The table below lists the formation energy, band gap and effective hole mass of 10 crystals that contain magnesium, calculated with r2SCAN in VASP. The mean atomic mass is not a calculated result but follows directly from the chemical formula.

```
crystal	formation energy (eV/atom)	mean atomic mass (u)	band gap (eV)	hole mass (mₑ)
Mg2Hg2Te3S (Pmm2)	-0.670	108	0.8	0.3
Sr2Mg3CdBi2Sb2 (Cm)	-0.778	102	1.0	0.2
Mg5HgTe6 (Cm)	-0.908	91	2.1	0.4
MgSnTeSe (P3m1)	-0.646	87	0.5	0.2
Ca2MgTe3 (P-3m1)	-1.593	81	2.1	0.4
Mg2Zn2Te3S (Pmm2)	-0.885	74	1.6	0.5
MgHfCdGeO6 (R3)	-2.570	48	3.7	2.0
Mg4Cd3O7 (Imm2)	-2.150	39	1.7	1.5
MgVS2 (C2/m)	-1.437	35	1.2	1.4
MgZrTiO5 (Amm2)	-3.419	30	3.5	3.1
```

Of the crystals listed, MgHfCdGeO6 has the largest band gap, at 3.7 eV, and MgSnTeSe has the smallest, at 0.5 eV. Crystals with a higher formation energy generally have a smaller band gap.

Against this tendency, the band gap of Mg5HgTe6 is larger than that of Mg4Cd3O7, 2.1 eV as opposed to 1.7 eV, even though Mg5HgTe6 has the higher formation energy of the two (−0.908 eV/atom as opposed to −2.150 eV/atom). For the 3 crystals that contain oxygen, the mean band gap comes to 3.0 eV, whereas the other crystals average 1.3 eV.